The table below lists the density and mean nearest-neighbour distance of 10 crystals that contain aluminium, calculated with PBE in VASP 6.6.1. The mean atomic mass in the table is not a result of the calculations. It follows directly from the chemical formula.

| crystal | structure | density (g/cm³) | mean atomic mass (u) | mean nearest-neighbour distance (Å) |
|---|---|---|---|---|
| Al5CoPt3Ru | Amm2 | 10.58 | 88.02 | 2.582 |
| Al4In4BiAs7 | Imm2 | 4.91 | 81.29 | 2.562 |
| TaNb2AlCo8 | Cm | 9.73 | 72.10 | 2.481 |
| AlNiCu3 | R3m | 7.40 | 55.26 | 2.547 |
| Al2Ga4As3P3 | Cm | 4.05 | 54.21 | 2.410 |
| Al2Pd | antifluorite | 5.07 | 53.46 | 2.574 |
| LiZr4AlC2 | P-6m2 | 4.81 | 52.86 | 2.512 |
| AlGa3InN5 | Imm2 | 5.68 | 42.10 | 1.977 |
| Sc8AlInN10 | R-3m | 4.67 | 32.08 | 2.240 |
| Al3GaInBN6 | Cm | 4.62 | 30.03 | 1.815 |

Crystals with a larger mean nearest-neighbour distance tend to have a higher mean atomic mass as well. One exception is Al2Pd, whose mean nearest-neighbour distance of 2.574 Å is larger than the 2.481 Å of TaNb2AlCo8, whilst its mean atomic mass, 53.46 u, is lower than 72.10 u. Likewise, LiZr4AlC2 has a larger mean nearest-neighbour distance than Al2Ga4As3P3 (2.512 Å and 2.410 Å), although the mean atomic mass of LiZr4AlC2, 52.86 u, is lower than the 54.21 u found for Al2Ga4As3P3. Compare Al4In4BiAs7 and Al2Pd. Their mean nearest-neighbour distance is almost equal, at 2.562 Å and 2.574 Å, while the mean atomic mass is 81.29 u for Al4In4BiAs7 and 53.46 u for Al2Pd.